# Computed ionisation energy and minimum direct gap for a set of films with (110) faces

Quantum ESPRESSO 7.5 calculations at the PBEsol level supplied the ionisation energy and minimum direct gap of the 20 films with (110) faces collected here.

\begin{tabular}{lrrrr}
\hline
crystal & crystal structure & film & ionisation energy (eV) & minimum direct gap (eV) \\
\hline
Mg2Sn(110) & antifluorite & 4.8 Å & 3.8 & 0.546 \\
SiGe(110) & zinc blende & 11.8 Å, H-capped & 4.4 & 0.881 \\
Sn(110) & diamond & 9.3 Å, H-capped & 4.5 & 0.531 \\
InSb(110) & zinc blende & 11.6 Å & 4.5 & 0.610 \\
SiSn(110) & zinc blende & 6.4 Å, H-capped & 4.7 & 1.406 \\
Na2Se3(110) & Cmc2\_1 & 17.3 Å & 4.7 & 0.744 \\
Al5P3N2(110) & – & 10 Å, N at the surface & 4.8 & 0.333 \\
In3As2P(110) & C222\_1 & 17.1 Å & 4.9 & 0.813 \\
GaAs(110) & – & 10 Å, As at the surface & 5.0 & 1.042 \\
SiC(110) & zinc blende & 9.2 Å, H-capped & 5.1 & 1.909 \\
GaCuSe2(110) & I-42d & 7.9 Å & 5.1 & 1.124 \\
HgSe(110) & zinc blende & 13.1 Å & 5.2 & 0.202 \\
Be3Te2Se(110) & – & 12 Å, Se at the surface & 5.2 & 2.014 \\
Ga2InN3(110) & Cmc2\_1 & 9.9 Å & 5.5 & 1.087 \\
HgS(110) & zinc blende & 8.3 Å & 5.5 & 0.670 \\
Ga2InP3(110) & Cmc2\_1 & 3.9 Å & 5.7 & 2.210 \\
ZnSe(110) & zinc blende & 4.0 Å & 5.8 & 2.425 \\
ZrO2(110) & I4\_1/amd & 7.1 Å & 5.9 & 3.266 \\
SrF2(110) & fluorite & 4.1 Å & 7.1 & 5.919 \\
Cs2NiF6(110) & Fm-3m & 6.2 Å & 7.3 & 1.787 \\
\hline
\end{tabular}

The largest minimum direct gap in the table belongs to SrF2(110), at 5.919 eV, and the smallest minimum direct gap to HgSe(110), at 0.202 eV. As a rule, though not without exceptions, the minimum direct gap is larger where the ionisation energy is higher. HgSe(110) and SiGe(110) do not fit the pattern. The ionisation energy of HgSe(110), 5.2 eV, is higher than that of SiGe(110), 4.4 eV, but its minimum direct gap is smaller: 0.202 eV versus 0.881 eV. HgS(110) and SiSn(110) likewise do not follow the rule. The ionisation energy of HgS(110) is 5.5 eV and thus higher than that of SiSn(110) at 4.7 eV, whereas the minimum direct gap of HgS(110), 0.670 eV, is smaller than that of SiSn(110), 1.406 eV.